A table of minimum direct gap, density and effective electron mass for crystals that contain aluminium

For this exercise we took 14 crystals that contain aluminium and calculated their minimum direct gap, density and effective electron mass with rev-vdW-DF2, using CP2K 2026.2. The results are in the table.

\begin{tabular}{lrrrr}
\hline
crystal & structure & minimum direct gap (eV) & density (g/cm³) & electron mass (mₑ) \\
\hline
AlGa2AsN2 & C222\_1 & 0.73 & 5.053 & 0.093 \\
AlGeTe3 & P-31m & 0.95 & 5.218 & 0.094 \\
AlAgTe2 & I-42d & 1.02 & 5.177 & 0.100 \\
Y3Al2InN6 & P31m & 1.19 & 4.729 & 0.230 \\
Al5InP6 & P3m1 & 1.64 & 2.779 & 0.363 \\
YAl2InN4 & P-42m & 1.74 & 4.790 & 0.215 \\
Al2Ga3InN6 & P31m & 1.92 & 5.337 & 0.194 \\
Al5As3P2 & R3m & 2.05 & 3.131 & 0.327 \\
AlGaCdS4 & I-4 & 2.27 & 3.535 & 0.229 \\
Sc3Al2InN6 & P31m & 2.37 & 4.065 & 0.311 \\
Al2GaN3 & I4/mmm & 3.15 & 5.168 & 0.457 \\
ScAl4GaN6 & Cm & 3.52 & 3.740 & 0.313 \\
AlGaO3 & R3c & 3.62 & 5.148 & 0.321 \\
ScAlO3 & R3m & 4.41 & 3.784 & 1.601 \\
\hline
\end{tabular}

- When we sorted the crystals by minimum direct gap, the effective electron mass mostly rose along with it: where the minimum direct gap was larger, the effective electron mass was usually larger too.
- Not all crystals followed this. Compared with Al5InP6, AlGaCdS4 had a larger minimum direct gap, 2.27 eV against 1.64 eV, and still a smaller effective electron mass, 0.229 mₑ against 0.363 mₑ.
- Likewise, Al2Ga3InN6 had a larger minimum direct gap than Y3Al2InN6 (1.92 eV versus 1.19 eV). Its effective electron mass, however, was smaller: we obtained 0.194 mₑ for Al2Ga3InN6 and 0.230 mₑ for Y3Al2InN6.
- Of all the crystals, ScAlO3 had the largest minimum direct gap (4.41 eV), while AlGa2AsN2 had the smallest (0.73 eV).
- The 3 crystals that contain scandium had a mean minimum direct gap of 3.43 eV. For the other crystals the mean was 1.84 eV.